Below are the volume per atom and formation energy of 14 crystals that contain manganese. All values come from PBE+U calculations run in VASP 6.6.1.

| crystal | structure | volume per atom (Å³) | formation energy (eV/atom) |
|---|---|---|---|
| Na6MnO5 | I4mm | 12.7 | -1.63 |
| MnAu2SiO4 | Pc | 15.7 | -1.68 |
| MnCu3F6 | R-3 | 13.1 | -1.89 |
| Na5Mn6O12 | P1 | 11.6 | -2.01 |
| Mg2MnOsO6 | P2_1/c | 10.6 | -2.19 |
| Mn2OF5 | Pc | 12.7 | -2.44 |
| Tm2Mn3Sb3O14 | C2/m | 12.3 | -2.48 |
| Ca6Mn5O15 | R32 | 12.5 | -2.56 |
| MnCr2Al3O9 | P2_1 | 10.6 | -2.58 |
| Sr3MnSnO6 | R-3c | 15.0 | -2.69 |
| K2Nb4Mn2O13 | C2/m | 15.1 | -2.79 |
| CsMnZnF6 | Imma | 16.6 | -2.85 |
| Er2Mn2O7 | Fd-3m | 11.2 | -2.92 |
| CsK2Mn3F9 | P6_3/mmc | 16.6 | -3.00 |

A mean volume per atom of 12.7 Å³ is found for the 11 crystals that contain oxygen. The other crystals average 15.4 Å³. No consistent trend links the formation energy to the volume per atom across these crystals. Calculations of this kind do not show whether all of these crystals can be made. Some of them exist only on paper.